**Comparison of distance to the site's neighbours, substitution energy and change in volume per atom across chlorine-doped crystals that contain sulfur**

Listed below are 7 chlorine-doped crystals that contain sulfur with their distance to the site's neighbours, substitution energy and change in volume per atom. All values were computed with SevenNet-0 using SevenNet.

<table>
<tr><th>crystal</th><th>crystal structure</th><th>defect</th><th>mean distance to neighbours (Å)</th><th>substitution energy (eV)</th><th>change in volume (%)</th></tr>
<tr><td>Zr5S8</td><td>R-3m</td><td>Cl-doped, cell of 52 atoms</td><td>2.7407</td><td>0.32</td><td>0.117</td></tr>
<tr><td>CdS</td><td>P6_3mc</td><td>Cl-doped, cell of 48 atoms</td><td>2.8091</td><td>−0.61</td><td>0.767</td></tr>
<tr><td>PtS</td><td>P4_2/mmc</td><td>Cl-doped, −0.75% biaxial strain in the (001) plane, cell of 32 atoms</td><td>2.5408</td><td>0.93</td><td>0.705</td></tr>
<tr><td>LaCuSO</td><td>P4/nmm</td><td>Cl-doped, cell of 32 atoms</td><td>3.1628</td><td>−0.36</td><td>2.437</td></tr>
<tr><td>Zn6SeS5</td><td>P3m1</td><td>Cl-doped, cell of 48 atoms</td><td>2.5547</td><td>0.12</td><td>0.622</td></tr>
<tr><td>Pb2SeS</td><td>R-3m</td><td>Cl-doped, cell of 28 atoms</td><td>3.2285</td><td>−0.90</td><td>1.114</td></tr>
<tr><td>Zn2CdS3</td><td>I-4m2</td><td>Cl-doped, cell of 30 atoms</td><td>2.6472</td><td>−0.18</td><td>0.985</td></tr>
</table>

No crystal in the table exceeds the substitution energy of Cl-doped PtS, which is 0.93 eV. None falls below that of Cl-doped Pb2SeS, which is −0.90 eV. Crystals with a larger distance to the site's neighbours tend to have a lower substitution energy. Cl-doped Zr5S8 and Cl-doped Zn6SeS5 depart from this. Cl-doped Zr5S8 has the larger distance to the site's neighbours (2.7407 Å against 2.5547 Å), yet its substitution energy is higher (0.32 eV against 0.12 eV). Cl-doped PtS and Cl-doped Zn6SeS5 are close in distance to the site's neighbours, at 2.5408 Å and 2.5547 Å, yet well apart in substitution energy, at 0.93 eV and 0.12 eV.

Only neutral defects are considered. The pure elements serve as the reservoir for exchanged atoms.